# Bulk modulus, elastic constant C13, minimum optical phonon frequency and elastic constant C44 of crystals of space group R-3 that contain molybdenum from calculation

We calculated the bulk modulus, elastic constant C13, minimum optical phonon frequency and elastic constant C44 of 9 crystals of space group R-3 that contain molybdenum with PET-OMat-S in UPET 0.3.1, and the table collects the results.

```
crystal    bulk modulus (GPa)  C13 (GPa)  min. optical phonon at Γ (cm⁻¹)  C44 (GPa)
Li2IrMoO6              153.72      114.7                             66.4        120
NbAl10Mo               106.22       78.0                            147.7         98
Al10CuMo               102.85       71.0                             54.4         21
NdMo6Te8                57.33       32.9                             33.0         34
W3MoO12                169.06      137.9                           −166.8        205
BaMoB2O6                96.38       65.9                             91.0         23
TlMo6Te8                38.82       14.4                             31.3         22
Al10CoMo               114.91       78.6                            108.1         60
Li2MoGeO6              149.42       95.3                             80.5        112
```

Among these crystals, W3MoO12 has the lowest minimum optical phonon frequency, −166.8 cm⁻¹, while that of NbAl10Mo is highest, 147.7 cm⁻¹. No clear link between minimum optical phonon frequency and bulk modulus can be seen in these values. Of the crystals listed, 3 contain aluminium. Their mean minimum optical phonon frequency is 103.4 cm⁻¹, compared with 22.6 cm⁻¹ for the others. The phonon table lists imaginary frequencies as negative values. Where such values appear, the structure cannot be stable in the form used for the calculation.